# Crystals that contain selenium: formation energy and band gap

We report here the formation energy and band gap of 13 crystals that contain selenium, as calculated at the mBEEF level in VASP 6.6.1.

| crystal | structure | formation energy (eV/atom) | band gap (eV) |
|---|---|---|---|
| LaScSe3 | Pnma | -2.06 | 1.819 |
| KInSe2 | R-3m | -0.93 | 1.781 |
| Sn4Se5S3 | Cm | -0.35 | 0.990 |
| Sn4Se7S | R3m | -0.33 | 0.938 |
| PbSeS | P4/mbm | -0.27 | 0.323 |
| SiSeS | P4/mbm | 0.50 | 0.000 |
| Sn3Te2Se | I4/mmm | -0.24 | 0.000 |
| Sn4TeSe3 | Cmmm | -0.28 | 0.000 |
| GeSeS | P4/mbm | 0.15 | 0.000 |
| InAuSe2 | R-3m | -0.14 | 0.000 |
| Sn2PbSe3 | P-3m1 | -0.38 | 0.000 |
| InAgSe2 | R-3m | -0.33 | 0.000 |
| InCuSe2 | R-3m | -0.23 | 0.000 |

The highest formation energy in the table is that of SiSeS (0.50 eV/atom), and the lowest is that of LaScSe3 (-2.06 eV/atom). Broadly speaking, the band gap and the formation energy move in opposite directions: where the former is larger, the latter is usually lower. The comparison of PbSeS with Sn2PbSe3 runs counter to this trend. Although PbSeS has the larger band gap of the two (0.323 eV against 0.000 eV), its formation energy is higher (-0.27 eV/atom against -0.38 eV/atom). In the series InCuSe2 -0.23 eV/atom, InAgSe2 -0.33 eV/atom, InAuSe2 -0.14 eV/atom, in which a single element is replaced by the next one down its group, the formation energy does not change monotonically.